### Worked example: transverse speed of sound and elastic constant C12 of crystals of space group Fd-3m

The table below lists the transverse speed of sound and elastic constant C12 of 9 crystals of space group Fd-3m, all calculated with r2SCAN in VASP.

| crystal | transverse speed of sound (km/s) | C12 (GPa) |
|---|---|---|
| NbW | 2.312 | 172.44 |
| SnO2 | 3.253 | 69.74 |
| TaW | 2.084 | 196.61 |
| WS2 | 2.648 | 50.95 |
| ZrS2 | 2.886 | 30.38 |
| HfS2 | 2.386 | 33.41 |
| SnTe2 | 1.341 | 17.37 |
| MnO2 | 4.122 | 80.63 |
| TiO2 | 4.682 | 81.52 |

No clear connection between the transverse speed of sound and the elastic constant C12 can be read from these values. The transverse speed of sound is highest for TiO2, at 4.682 km/s, and lowest for SnTe2, at 1.341 km/s.